Formation energy and mean nearest-neighbour distance computed for crystals of four elements

For 8 crystals of four elements, the formation energy and mean nearest-neighbour distance were calculated with PET-OMat-S in UPET 0.3.1 and are given in the table.

```
crystal      structure  formation energy (eV/atom)  mean nearest-neighbour distance (Å)
BaMgCd4Sb4        P2/m                      −0.301                                2.985
Sc2ZrHf5N2        Amm2                      −0.722                                2.382
ZnHgPb6Te8        P2/m                      −0.328                                2.958
Sc3AlInN5         C2/c                      −1.309                                2.177
Mn4AlInC2        P-6m2                      −0.136                                2.165
CrMoTe2C2         P2/m                       0.740                                2.180
Nb2CrMoN2       P2_1/m                      −0.691                                2.117
Co2Pd3Pt2Si         Pm                      −0.130                                2.579
```

No systematic connection between the formation energy and the mean nearest-neighbour distance can be made out from the values listed. BaMgCd4Sb4 has the largest mean nearest-neighbour distance of the table, 2.985 Å, and Nb2CrMoN2 the smallest, 2.117 Å.